## Calculated density and maximum zone-centre phonon frequency without LO shift of crystals that contain tungsten

Here we collect the density and maximum zone-centre phonon frequency without LO shift of 10 crystals that contain tungsten. The values come from calculations with PET-OMat-S, run in UPET 0.3.1.

```
crystal	density (g/cm³)	max. phonon at Γ, no LO shift (cm⁻¹)
VWO5 (I4mm)	4.261	965.50
YbZrWO6 (P4mm)	7.083	871.96
HfWN2O2 (Pc)	10.485	830.93
Hf2TiWO8 (Cmm2)	8.177	758.06
WMo3N4 (P2/m)	10.869	599.54
Zr2WC (P6_3/mmc)	9.541	580.47
W2MoSi6 (C2/m)	8.549	430.84
AlPtW6 (Pm-3)	17.330	326.29
NbV2W (Heusler)	10.308	258.73
W4Mo3 (Fmmm)	15.159	236.31
```

There is an inverse trend between the density and the maximum zone-centre phonon frequency without LO shift. Crystals with a higher density mostly show a lower maximum zone-centre phonon frequency without LO shift. An exception is HfWN2O2. Its density of 10.485 g/cm³ is higher than the 8.549 g/cm³ of W2MoSi6. Its maximum zone-centre phonon frequency without LO shift of 830.93 cm⁻¹ is higher than the 430.84 cm⁻¹ of W2MoSi6. The density ranges from 4.261 g/cm³ for VWO5 to 17.330 g/cm³ for AlPtW6.